For 6 films that contain oxygen I calculated the band gap and electron affinity with RPBE, using GPAW 26.7.0, and collected the results below. These runs start from structures that LDA had already relaxed.

```
crystal       crystal structure                     film  band gap (eV)  electron affinity (eV)
TiO2(110)              P4_2/mnm                   12.9 Å          2.199                     5.0
Ga3InO6(100)                  –  12 Å, In at the surface          2.374                     4.2
Ga2O3(100)                    –  12 Å, Ga at the surface          2.462                     4.5
Ta2O5(110)                 Cmmm                    3.7 Å          2.780                     3.7
AlGa3O6(100)                  –  12 Å, Al at the surface          2.805                     3.8
Si2N2O(010)              Cmc2_1                   11.0 Å          3.256                     3.2
```

As a rule, though with exceptions, the band gap is smaller where the electron affinity is larger. This does not hold for Ga2O3(100) and Ga3InO6(100), though: the electron affinity of Ga2O3(100) is larger (4.5 eV compared with 4.2 eV), yet its band gap is larger than that of Ga3InO6(100) (2.462 eV compared with 2.374 eV). Of all the crystals here, TiO2(110) has the smallest band gap, 2.199 eV, and Si2N2O(010) the largest, 3.256 eV.